Calculated minimum direct gaps for crystals that contain yttrium

In this example, SIESTA and vdW-DF-C09 were used to calculate the minimum direct gaps for 7 crystals that contain yttrium, and the results are collected in the table below. As a preparation step, all crystal structures were relaxed with PBE. Strictly speaking, the mean atomic mass is not a result of these calculations but a value that follows from the formula.

```json
[
  {"crystal": "Y2Al5BN8 (P3m1)", "minimum direct gap (eV)": 2.260, "mean atomic mass (u)": 27.22},
  {"crystal": "Y3Al2BN6 (P3m1)", "minimum direct gap (eV)": 1.899, "mean atomic mass (u)": 34.63},
  {"crystal": "LaYAl2O6 (P-3m1)", "minimum direct gap (eV)": 3.563, "mean atomic mass (u)": 37.78},
  {"crystal": "Y3Sc4InN8 (Pm)", "minimum direct gap (eV)": 0.433, "mean atomic mass (u)": 42.09},
  {"crystal": "La2YSc3O9 (P-3m1)", "minimum direct gap (eV)": 2.682, "mean atomic mass (u)": 43.04},
  {"crystal": "YInN2 (P4/nmm)", "minimum direct gap (eV)": 0.709, "mean atomic mass (u)": 57.94},
  {"crystal": "La2LuYO6 (Pm)", "minimum direct gap (eV)": 3.917, "mean atomic mass (u)": 63.77}
]
```

A quick scan shows that the minimum direct gap ranges from 0.433 eV for Y3Sc4InN8 up to 3.917 eV for La2LuYO6. In this set of crystals, the minimum direct gap does not tell us much about the mean atomic mass. The two show no clear connection. The 3 crystals that contain lanthanum have a mean minimum direct gap of 3.387 eV. For the others, the mean is 1.325 eV. Remember that some of these crystals exist only on paper, and calculations of this kind do not show whether all of them can be made.